Mean nearest-neighbour distance, density, net spin moment per atom and formation energy of crystals that contain iron

This table summarises the mean nearest-neighbour distance, density, net spin moment per atom and formation energy of 10 crystals that contain iron. The values are not measured but were calculated with PBEsol in VASP.

```
crystal	mean nearest-neighbour distance (Å)	density (g/cm³)	net moment per atom (μB)	formation energy (eV/atom)
Sr2FeTeO6 (Fm-3m)	2.16	5.904	0.41	-2.0139
FeCo3S8 (R-3)	2.21	5.216	0.22	-0.5637
Fe2NiS4 (spinel)	2.15	5.038	0.26	-0.5460
Fe4Se3S3 (R32)	2.23	6.356	0.16	-0.4412
ZrAlFe4 (Pmma)	2.46	7.354	1.00	-0.2846
FeCo2B (Pnma)	2.03	8.365	1.11	-0.2507
YFe2 (cubic Laves)	2.66	7.380	0.97	-0.0823
Fe3Co2Ni3 (Pm)	2.44	8.994	1.54	0.0104
Fe5Ni (C2/m)	2.43	8.442	2.18	0.0386
CaMg9Fe2 (P6/mmm)	2.82	2.449	0.34	0.1676
```

The table shows a broad tendency for the net spin moment per atom to follow the density: where the density is higher, the net spin moment per atom is usually larger too. Fe4Se3S3 departs from this tendency. Its density is higher than that of CaMg9Fe2 (6.356 g/cm³ against 2.449 g/cm³), yet its net spin moment per atom is smaller (0.16 μB against 0.34 μB). FeCo2B and Fe5Ni have nearly the same density, 8.365 g/cm³ and 8.442 g/cm³, yet clearly different values of net spin moment per atom, 1.11 μB and 2.18 μB.